This table holds density of states near the Fermi level and net spin moment per atom of 9 crystals of space group Pmm2. None of it is measured. I calculated everything with revPBE in FLEUR. The geometries come from an earlier PBEsol relaxation. The mean atomic mass is not computed. I derived it from the formula.

```
crystal     DOS within 0.2 eV of the Fermi level (states/eV per atom)  mean atomic mass (u)  net moment per atom (μB)
MnFeCoNi5                                                         0.7                 57.90                     1.316
MnFeNi3Pt3                                                        0.7                109.01                     1.213
MnFeNi3Pd3                                                        0.7                 75.77                     1.204
MnFeNi6                                                           1.0                 57.87                     1.170
MnCoNi6                                                           1.1                 58.25                     1.070
MnNi6Pt                                                           1.3                 75.27                     0.935
FeNi6Pt                                                           1.2                 75.39                     0.873
MnCoNi5Os                                                         1.2                 74.70                     0.833
Ni6PdPt                                                           1.8                 81.71                     0.592
```

Crystals with a larger net spin moment per atom mostly have a lower density of states near the Fermi level. One exception: MnNi6Pt has a larger net spin moment per atom than MnCoNi5Os, 0.935 μB against 0.833 μB, but its density of states near the Fermi level is higher, 1.3 states/eV per atom against 1.2 states/eV per atom. 5 crystals contain iron. Their density of states near the Fermi level averages 0.9 states/eV per atom, against 1.4 states/eV per atom for the remaining ones.